In this example, GPAW and PBEsol+D3(BJ)+ATM were used to calculate the density and volume per atom for 6 crystals that contain germanium, and the results are collected in the table below. Unlike the other columns, the mean atomic mass comes from the formula alone, not from the calculations.

| crystal | density (g/cm³) | volume per atom (Å³) | mean atomic mass (u) |
|---|---|---|---|
| Fe3Ge (Fm-3m) | 8.99 | 11.09 | 60.0 |
| Fe3Ge (Cu3Au type) | 8.74 | 11.41 | 60.0 |
| Fe2Ge (P6/mmm) | 8.47 | 12.04 | 61.4 |
| Cu3Ge (P-6m2) | 8.77 | 12.46 | 65.8 |
| MgAl2Ge2 (P-3m1) | 3.92 | 18.94 | 44.7 |
| Mg5Ge (F-43m) | 2.38 | 22.54 | 32.4 |

Among these crystals, Fe3Ge (Fm-3m) has the highest density (8.99 g/cm³). The lowest value, 2.38 g/cm³, is found for Mg5Ge. Next, compare volume per atom and density. In this table, a larger volume per atom usually goes along with a lower density. Looking closely, Cu3Ge and Fe3Ge (Cu3Au type) do not fit the pattern. The volume per atom is 12.46 Å³ for Cu3Ge and 11.41 Å³ for Fe3Ge (Cu3Au type), while the density is 8.77 g/cm³ for Cu3Ge and 8.74 g/cm³ for Fe3Ge (Cu3Au type), so the density of Cu3Ge is higher. On average, the density is 8.73 g/cm³ for the 3 crystals that contain iron and 5.02 g/cm³ for the remaining ones.